## Sheets that contain tin compared by band gap and ionisation energy

This table holds band gap and ionisation energy for 6 sheets that contain tin. The values come from PBE+D3 calculations in CP2K 2026.2. Crystal structures come from a prior relaxation with PBE+D3(BJ).

| crystal | form | band gap (eV) | ionisation energy (eV) |
|---|---|---|---|
| SnO | 3 layers | 0.47 | 4.279 |
| ZnSn2O3 | 2 layers | 1.56 | 4.800 |
| GeSn2Se6 | 2 layers | 0.25 | 5.769 |
| SnSe2 | 5 layers | 0.47 | 5.804 |
| SnSeS | 3 layers | 0.80 | 6.129 |
| SnS2 | single layer | 1.55 | 6.934 |

The band gap ranges from 0.25 eV for GeSn2Se6 to 1.56 eV for ZnSn2O3. Band gap and ionisation energy show no clear relation in this table.